Below are 10 crystals that contain hydrogen with their shear modulus and mean nearest-neighbour distance. Every value comes from a PBE calculation in GPAW.

```json
[
  {"crystal": "RbKH2", "structure": "R-3m", "shear modulus (GPa)": 10, "mean nearest-neighbour distance (Å)": 2.903},
  {"crystal": "K2HCl", "structure": "R-3m", "shear modulus (GPa)": 9, "mean nearest-neighbour distance (Å)": 2.981},
  {"crystal": "CaReH9", "structure": "P6_3/mmc", "shear modulus (GPa)": 13, "mean nearest-neighbour distance (Å)": 1.765},
  {"crystal": "NaH", "structure": "rock salt", "shear modulus (GPa)": 19, "mean nearest-neighbour distance (Å)": 2.414},
  {"crystal": "Zr3TiH8", "structure": "I4/mmm", "shear modulus (GPa)": 22, "mean nearest-neighbour distance (Å)": 1.995},
  {"crystal": "Cs4HI2F", "structure": "Cmmm", "shear modulus (GPa)": 5, "mean nearest-neighbour distance (Å)": 3.236},
  {"crystal": "LiScCoH5", "structure": "P4/nmm", "shear modulus (GPa)": 37, "mean nearest-neighbour distance (Å)": 1.723},
  {"crystal": "AlH3", "structure": "Fd-3m", "shear modulus (GPa)": 32, "mean nearest-neighbour distance (Å)": 1.723},
  {"crystal": "CsRb3H2Br2", "structure": "I4/mmm", "shear modulus (GPa)": 6, "mean nearest-neighbour distance (Å)": 3.377},
  {"crystal": "K3NaH4", "structure": "Pm-3m", "shear modulus (GPa)": 12, "mean nearest-neighbour distance (Å)": 2.750}
]
```

The shear modulus and the mean nearest-neighbour distance tend to move in opposite directions: a higher shear modulus usually comes with a smaller mean nearest-neighbour distance. Compare NaH with CaReH9: a higher shear modulus for NaH (19 GPa against 13 GPa) comes with a larger mean nearest-neighbour distance (2.414 Å against 1.765 Å).